In the table, calculated values of the Debye temperature and bulk modulus are given for 11 crystals that contain tin. The calculations were performed with VASP at the PBEsol level.

| crystal | structure | elastic Debye temperature (K) | bulk modulus (GPa) |
|---|---|---|---|
| SnPb2S3 | I4/mmm | 245 | 60 |
| PdPtSn2 | P-3m1 | 232 | 133 |
| AlSnBrN2 | I-4m2 | 451 | 120 |
| ZnSn3Te4 | Pm-3m | 219 | 50 |
| CaSn3 | Cu3Au type | 218 | 51 |
| SnSb2O6 | P-31m | 374 | 103 |
| GeSn | zinc blende | 253 | 52 |
| SiSn7 | P-43m | 219 | 45 |
| Sn2SeS | R-3m | 269 | 59 |
| CsSnI2Cl | P4/mmm | 140 | 20 |
| ZrSnSe2S2 | P-4 | 132 | 12 |

Of all entries, PdPtSn2 has the highest bulk modulus and ZrSnSe2S2 the lowest, with 133 GPa and 12 GPa respectively. The Debye temperature and the bulk modulus are found to rise together in most cases. Sn2SeS goes against this: its Debye temperature is higher than that of PdPtSn2 (269 K against 232 K), yet its bulk modulus is lower (59 GPa against 133 GPa).